Calculated band gaps for crystals of two elements

Below you'll find the band gaps of 17 crystals of two elements. Everything was calculated in VASP 6.6.1 at the revPBE+D3(BJ) level. The geometries come from an earlier relaxation with PBEsol. Just to be clear, the mean atomic mass comes from the formula, not from the calculations.

```
crystal    structure  mean atomic mass (u)  band gap (eV)
Si3N4         P6_3/m                    20           4.37
GaAs        wurtzite                    72           0.48
Rb3Sb       P6_3/mmc                    95           0.27
Ga2O3           C2/m                    37           2.37
Li2Au5          C2/m                   143           0.00
AlAs        wurtzite                    51           1.81
Ge3N4         P6_3/m                    39           2.04
GaP             R-3m                    50           0.85
AlCu            C2/m                    45           0.00
ZnSe     zinc blende                    72           1.49
Si3N4          I-43d                    20           4.17
InBi            Immm                   162           0.00
In2O3           R-3c                    56           1.32
InAu          P4/mmm                   156           0.00
GeO2        P4_12_12                    35           3.36
LiAg3         I4/mmm                    83           0.00
SiO2        P4_12_12                    20           5.74
```

Crystals with a higher mean atomic mass mostly have a smaller band gap. It doesn't hold for ZnSe compared with AlCu. Its mean atomic mass is higher (72 u against 45 u), yet its band gap, at 1.49 eV, is larger than that of AlCu, at 0.00 eV. If you split off the 3 crystals that contain silicon, their average band gap is 4.76 eV, compared with 1.00 eV for the others.